Using GPAW 26.7.0 with PBE, we computed the defect formation energy and maximum shift of a host atom of 14 point defects in crystals that contain arsenic. The table summarizes the results.

| crystal | crystal structure | defect | defect formation energy (eV) | max. shift of a host atom (Å) |
|---|---|---|---|---|
| Ge3As4 | P-43m | As vacancy, cell of 27 atoms | 1.6 | 0.299 |
| Li3As | P6/mmm | Li vacancy (6-fold site), cell of 31 atoms | 1.0 | 0.290 |
| AlGaInAs3 | Imm2 | Ga-on-In antisite, cell of 30 atoms | -0.2 | 0.129 |
| AlGa3Bi2As2 | P3m1 | Ga vacancy (site 2 of 3), cell of 31 atoms | 1.3 | 0.468 |
| GeAsSe | – | Ge-on-As antisite, sheet, cell of 24 atoms | 1.0 | 0.274 |
| GaInSbAs | R3m | As-on-Sb antisite, cell of 28 atoms | -0.5 | 0.136 |
| FeAs2 | Pnnm | Fe-on-As antisite, cell of 24 atoms | 3.3 | 0.098 |
| BeGeAsP | Pm | Ge interstitial, cell of 33 atoms | 2.9 | 0.177 |
| Ga5In2As7 | Cm | As-on-Ga antisite (site 3 of 5), cell of 28 atoms | 1.7 | 0.132 |
| Al3Ga3SbAs5 | P3m1 | Al vacancy (site 2 of 3), cell of 35 atoms | 3.6 | 0.340 |
| Li4ZnCd3As4 | P-43m | As vacancy, cell of 23 atoms | 2.2 | 0.409 |
| Al4GaAs5 | Imm2 | As-on-Al antisite (site 2 of 2), cell of 30 atoms | 2.2 | 0.143 |
| LiCrAsBr | P3m1 | Cr-on-Li antisite, cell of 36 atoms | 2.3 | 0.132 |
| AlBAs2 | P-4m2 | Al-on-B antisite, cell of 32 atoms | -1.6 | 0.287 |

In this set, the maximum shift of a host atom is largest for the Ga vacancy in AlGa3Bi2As2 (0.468 Å) and smallest for the Fe-on-As antisite in FeAs2 (0.098 Å). Comparing maximum shift of a host atom with defect formation energy across the table reveals no clear pattern. The Li vacancy in Li3As and the Al-on-B antisite in AlBAs2 have nearly the same maximum shift of a host atom (0.290 Å and 0.287 Å) but clearly different defect formation energies (1.0 eV and -1.6 eV). For the 3 crystals that contain indium, the mean maximum shift of a host atom is 0.132 Å, compared with 0.265 Å for all other entries. The defects are neutral, and their energies are for atoms exchanged with the pure elements.